Calculated shear modulus and volume per atom of crystals that contain germanium

For 9 crystals that contain germanium, the shear modulus and volume per atom given below were calculated with PBE using CP2K.

```
crystal	shear modulus (GPa)	volume per atom (Å³)
Ge3N4 (Fd-3m)	155.9	10.43
HfTi2TaSi4Ge4 (C222)	101.2	15.86
TiNiGe (half-Heusler)	82.3	15.22
ZrTaGe2 (Pmmm)	58.9	18.22
ZrTaGe2 (R-3m)	58.5	19.32
GeAs3 (Im-3m)	53.1	20.41
Ge7Sn (P3m1)	37.3	25.57
Ge9Pb (Imm2)	35.9	25.79
GeSn3Pb2 (Imm2)	17.1	36.80
```

The volume per atom ranges from 10.43 Å³ for Ge3N4 to 36.80 Å³ for GeSn3Pb2. In most cases the shear modulus is lower where the volume per atom is larger. HfTi2TaSi4Ge4 departs from this: its volume per atom is larger than that of TiNiGe (15.86 Å³ against 15.22 Å³), yet its shear modulus is higher (101.2 GPa against 82.3 GPa).

As a rule, PBE slightly overestimates volumes and thus slightly underestimates densities.